Computed longitudinal speed of sound, Young's modulus and bulk modulus of crystals of space group P4/mmm that contain copper

Calculations with PBEsol in VASP 6.6.1 supplied the longitudinal speed of sound, Young's modulus and bulk modulus shown here for 17 crystals of space group P4/mmm that contain copper.

```
crystal    longitudinal speed of sound (km/s)  Young's modulus (GPa)  bulk modulus (GPa)
CuAgBr2                                 3.360                  34.07                58.5
TlCu4S3                                 3.489                  49.03                59.7
CuAgCl2                                 3.671                  23.27                63.7
CdCu                                    3.931                  77.08               108.9
Y2InCu                                  4.227                  84.61                70.1
Y2CuIr                                  4.268                 113.68               109.8
Cu2AgRh                                 4.711                 120.03               178.5
Nb2Cu                                   5.117                  98.65               159.5
AlCuIr2                                 5.152                 283.49               257.9
Ti3Cu2Mo                                5.476                 121.81               150.6
Sc3AlCu2                                5.748                 117.52                91.0
Co3Cu                                   5.993                 238.23               216.9
CuRu3                                   6.293                 356.78               280.0
Ti2AlCu                                 6.399                 164.41               130.0
TaAl5CuMo                               6.420                 233.32               146.7
Al5CuRuW                                6.448                 249.90               163.6
Al5CuWMo                                6.658                 266.78               159.7
```

In general, a higher bulk modulus goes with a higher Young's modulus in this table. Cu2AgRh and TaAl5CuMo run against this tendency: Cu2AgRh has the higher bulk modulus of the two (178.5 GPa against 146.7 GPa), yet its Young's modulus is lower (120.03 GPa against 233.32 GPa).